For 19 films with (11-20) faces, the ionisation energy and minimum direct gap were obtained from PBE calculations carried out with SIESTA, and the results are collected in the following table. The crystal structures used in these calculations had previously been relaxed with r2SCAN.

| crystal | crystal structure | film | ionisation energy (eV) | minimum direct gap (eV) |
|---|---|---|---|---|
| Si3Sn(11-20) | P3m1 | 10.0 Å, H-capped | 4.511 | 1.63 |
| InP(11-20) | wurtzite | 6.3 Å | 5.417 | 1.64 |
| CsGeCl3(11-20) | R3m | 11.6 Å | 5.526 | 2.76 |
| Zn2SeS(11-20) | P3m1 | 3.9 Å | 6.057 | 3.55 |
| KNO3(11-20) | R3m | 8.3 Å | 5.775 | 2.99 |
| ZnCdSeS(11-20) | R3m | 6.0 Å | 5.841 | 2.07 |
| Ba2PCl(11-20) | R-3m | 9.2 Å | 2.397 | 1.55 |
| BaCd2P2(11-20) | P-3m1 | 4.5 Å | 3.660 | 1.33 |
| Zn5Te4Se(11-20) | R3m | 4.2 Å | 5.489 | 2.81 |
| AlGa2Sb2As(11-20) | P3m1 | 6.4 Å | 4.751 | 0.42 |
| Rb2PdC2(11-20) | P-3m1 | 10.7 Å | 1.978 | 1.51 |
| Na2PtC2(11-20) | P-3m1 | 9.1 Å | 3.161 | 0.21 |
| AlInP2(11-20) | R3m | 4.0 Å | 5.656 | 2.24 |
| GaInBiAs(11-20) | R3m | 8.8 Å | 4.309 | 0.65 |
| K2PtC2(11-20) | P-3m1 | 10.4 Å | 1.869 | 0.75 |
| NaLuS2(11-20) | R-3m | 3.9 Å | 5.484 | 3.13 |
| ScAlO3(11-20) | R3c | 7.6 Å | 6.441 | 3.71 |
| SnPbSe2(11-20) | R-3m | 4.3 Å | 4.545 | 1.47 |
| KYS2(11-20) | R-3m | 10.1 Å | 4.072 | 1.96 |

At the upper end of the range of minimum direct gaps stands ScAlO3(11-20) with 3.71 eV, and at the lower end Na2PtC2(11-20) with 0.21 eV. A larger minimum direct gap is usually accompanied by a higher ionisation energy in this table. Not every pair follows the trend. Ba2PCl(11-20), whose minimum direct gap is larger than that of AlGa2Sb2As(11-20) (1.55 eV versus 0.42 eV), has an ionisation energy of 2.397 eV, which is lower than the 4.751 eV found for AlGa2Sb2As(11-20).